# Band gaps of crystals that contain sulfur

Using VASP 6.6.1 and MVS, the band gaps were calculated for 14 crystals that contain sulfur, as listed in the table below. The structures used here come from an earlier relaxation with r2SCAN. The mean atomic mass in the table is not a calculated result. It follows directly from the formula.

```
crystal,structure,mean atomic mass (u),band gap (eV)
La4TeSO4,Cmmm,78,3.083
CdHg2S3,Imm2,102,1.164
AgGaS2,I-42d,60,2.147
Mg2SeS,P3m1,40,4.132
GaAuS2,I-42d,83,1.117
Cd4Te2SeS,P3m1,102,1.379
Mg2SeS,R-3m,40,3.103
Ga2CuSbS2,I-4m2,65,0.248
ScGaCu2S4,I-42m,46,1.468
Hg4Te2SeS,P3m1,146,0.228
Be2GaCuS4,I-42m,35,2.768
Be2AlCuS4,I-42m,30,2.802
LiGaS2,I-42d,35,4.193
Al2Cu2TeS3,C2,51,1.874
```

As a rule, the mean atomic mass goes down as the band gap goes up, though not in every case. La4TeSO4 does not fit this tendency. Its band gap is larger than that of ScGaCu2S4 (3.083 eV against 1.468 eV), yet its mean atomic mass is higher (78 u against 46 u). The band gap ranges from 0.228 eV for Hg4Te2SeS up to 4.193 eV for LiGaS2.